The elastic constant C12 and band gap of 14 crystals of four elements have been calculated with PBE, using the unnamed plane-wave code. The results are collected in the following table.

```
crystal      structure  C12 (GPa)  band gap (eV)
Na4Mg2CS2       P4/mmm       27.4          0.000
NbMo3C2N2         P3m1      189.4          0.000
Si3Ge2SnC2        P3m1       64.2          0.000
Ti3Al2W3C4       P-3m1      119.4          0.000
In2BSb2P          P3m1       36.9          0.000
K2RuMoO6        P4/mmm      108.7          0.000
CdPb2Te2Se       P-3m1       32.7          0.236
Zn4Cd3HgSe8        R3m       34.1          0.374
AlGaSeO6       P-42_1m      139.9          0.554
AlGaAg2S4          I-4       53.1          1.386
NaLaTi2O6       P4/mmm       88.8          1.967
Zr2GeSnO8        I-42m      150.8          2.289
Li2CdSiS4          I-4       26.6          3.119
LuYAl2O6         P-3m1      114.6          3.468
```

For NbMo3C2N2 an elastic constant C12 of 189.4 GPa was obtained, the highest in the set, and for Li2CdSiS4 one of 26.6 GPa, the lowest. No clear relation between the band gap and the elastic constant C12 is seen in this table. The 3 crystals that contain cadmium have a mean elastic constant C12 of 31.1 GPa. For the others, the mean is 99.4 GPa. With PBE, band gaps are usually obtained that are smaller than the measured values. It should be kept in mind that the possibility of making all of these crystals is not shown by such calculations. Some of them exist only on paper.